Log entry: band gap and mean nearest-neighbour distance of crystals of space group R-3m

Calculated values, AM05 in VASP 6.6.1: band gap and mean nearest-neighbour distance for 9 crystals of space group R-3m, one row per crystal. The mean atomic mass is not a result of the calculations. It follows from the formula.

| crystal | band gap (eV) | mean nearest-neighbour distance (Å) | mean atomic mass (u) |
|---|---|---|---|
| B | 1.31 | 1.7215 | 11 |
| SiC4 | 0.62 | 1.6045 | 15 |
| Y2Al3N5 | 0.51 | 2.1622 | 33 |
| NaInO2 | 2.06 | 2.2716 | 42 |
| Y2Ga3N5 | 1.23 | 2.2184 | 46 |
| Y2In3N5 | 1.20 | 2.3631 | 59 |
| CoCu3 | 0.00 | 2.4865 | 62 |
| PbSnS2 | 0.00 | 2.8978 | 98 |
| Hf2AlC | 0.00 | 2.4287 | 99 |

The series Y2Al3N5 0.51 eV, Y2Ga3N5 1.23 eV, Y2In3N5 1.20 eV gives no steady trend in the band gap down the group. As a rough rule, a larger band gap comes with a lower mean atomic mass in these crystals. One exception is NaInO2: its band gap is larger than that of SiC4 (2.06 eV against 0.62 eV), yet its mean atomic mass is higher (42 u against 15 u).